For 6 sheets that contain selenium I calculated the electron affinity, band gap and ionisation energy with r2SCAN+rVV10, using VASP 6.6.1, and collected the results in the table below. Before these calculations, the structures had been relaxed with a different method, PBE+D3(BJ).

```
crystal	form	electron affinity (eV)	band gap (eV)	ionisation energy (eV)
MoSe2	parallel, Se over Se	4.003	1.51	5.510
Bi2TeSe2	2 layers	4.758	0.97	5.730
Ta2Se5	2 layers	5.485	0.88	6.369
Bi2Se2S	2 layers	5.067	0.75	5.816
HfSe2	2 layers	5.060	0.74	5.802
BiSb3Te5Se	2 layers	4.365	0.50	4.861
```

Electron affinity and band gap don't seem to be connected in any obvious way here. The 3 crystals that contain bismuth have a mean band gap of 0.74 eV, and the rest have a mean of 1.04 eV.